Listed here are 13 crystals that contain nitrogen with their band gaps, as calculated with rVV10 in Quantum ESPRESSO. The structures used here had been relaxed beforehand with r2SCAN, not with the method of the calculations themselves. Unlike the other columns, the mean atomic mass comes from the formula and not from any calculation.

```
crystal	structure	band gap (eV)	mean atomic mass (u)
Ta3CN2	Amm2	0.000	97.1
HfVCN	R3m	0.000	63.9
YGaIn2N4	Pm	0.554	55.5
AlGaIn2N4	Pm	0.583	47.8
ScInN2	P4/nmm	0.490	46.9
Ti2Mo2CN3	R3m	0.000	42.7
Zn2SiSnN4	Pc	1.565	41.7
Al3Ga2AsN4	Imm2	0.000	35.1
YSc5N6	P2/m	0.000	33.1
ZnAlNO	Pmc2_1	1.972	30.6
Al2GaN3	P4/nmm	2.273	27.6
YAl5N6	P2/m	1.981	25.7
LiN3	R-3m	3.563	12.2
```

I compared the 3 crystals that contain carbon with the remainder. Their mean band gap is 0.000 eV, that of the others 1.298 eV. I see a general tendency for the mean atomic mass to be lower in crystals whose band gap is larger.

The mean atomic mass of AlGaIn2N4 is higher than that of YSc5N6 (47.8 u against 33.1 u), even though AlGaIn2N4 has the larger band gap (0.583 eV against 0.000 eV). Another case that does not fit is YGaIn2N4 compared with Al3Ga2AsN4. With 0.554 eV against 0.000 eV, YGaIn2N4 has the larger band gap, and still its mean atomic mass of 55.5 u is higher than the 35.1 u I obtain for Al3Ga2AsN4.